## A look at density, mean nearest-neighbour distance and extinction coefficient at 193 nm in crystals that contain indium

The table below lists the density, mean nearest-neighbour distance and extinction coefficient at 193 nm of 12 crystals that contain indium, all calculated with PBEsol in GPAW 26.7.0.

```
crystal              density (g/cm³)  mean nearest-neighbour distance (Å)  extinction coefficient at 193 nm
In3Fe (P4_2/mnm)                 8.2                               2.5888                             2.310
InTe (rock salt)                 7.0                               3.0702                             2.211
In4Cu4Se5S3 (Imm2)               5.5                               2.3727                             1.810
Mg4GaInAg2S8 (Amm2)              3.5                               2.4057                             1.759
AlInTe2 (I4/mcm)                 5.7                               2.8190                             2.348
In3Os (P4_2/mnm)                10.0                               2.6576                             2.519
Sc2In2P3F3 (C2)                  3.9                               2.2557                             1.537
In2O3 (R-3c)                     7.3                               2.1287                             0.977
AlInTe2 (Pnma)                   5.5                               2.7502                             2.346
Mg2InAgS4 (I-42m)                3.6                               2.4575                             1.787
In6FeOs (Pmn2_1)                 9.1                               2.6083                             2.433
CuInS2 (I-42d)                   4.8                               2.3372                             1.863
```

In3Os tops the list for extinction coefficient at 193 nm with 2.519, while In2O3 comes last with 0.977. By and large, the larger the mean nearest-neighbour distance, the higher the extinction coefficient at 193 nm. InTe and In6FeOs go against this tendency. InTe has the larger mean nearest-neighbour distance (3.0702 Å against 2.6083 Å), yet its extinction coefficient at 193 nm is lower than that of In6FeOs: 2.211 compared with 2.433.